Maximum gap near the Fermi level, maximum shift of a host atom and outward shift of the neighbours across point defects in crystals that contain sulfur, computed values

Each of the 8 point defects in crystals that contain sulfur in the table was calculated with PBEsol in the unnamed plane-wave code, and the columns give the maximum gap near the Fermi level, maximum shift of a host atom and outward shift of the neighbours that came out.

| crystal | crystal structure | defect | max. gap near the Fermi level (eV) | max. shift of a host atom (Å) | mean outward shift of neighbours (Å) |
|---|---|---|---|---|---|
| TiCdCu2S4 | I-42m | Ti vacancy, cell of 31 atoms | 0.3 | 0.2 | -0.1 |
| Mg2SeS | R3m | Se-on-S antisite (site 2 of 2), cell of 32 atoms | 2.7 | 0.1 | 0.1 |
| CaSO4 | Pmn2_1 | O vacancy (site 1 of 3), cell of 23 atoms | 5.2 | 0.3 | -0.2 |
| KAuS | Cmcm | S vacancy, cell of 23 atoms | 2.1 | 0.4 | -0.2 |
| SiS2 | I-42d | Si-on-S antisite, cell of 24 atoms | 1.2 | 0.2 | 0.0 |
| Mg3Cd3Te2S4 | Pm | Cd-on-Mg antisite (site 1 of 3), cell of 48 atoms | 0.9 | 0.1 | 0.1 |
| Zn2Cd3Se2S3 | R3m | Se vacancy (next to 3 Cd and 1 Zn), cell of 29 atoms | 1.1 | 0.6 | -0.4 |
| Cd6SeS5 | P3m1 | Cd vacancy (site 4 of 6), cell of 35 atoms | 0.9 | 0.2 | -0.1 |

The maximum shift of a host atom and the outward shift of the neighbours broadly run against each other here. Where the maximum shift of a host atom is larger, the outward shift of the neighbours is mostly smaller.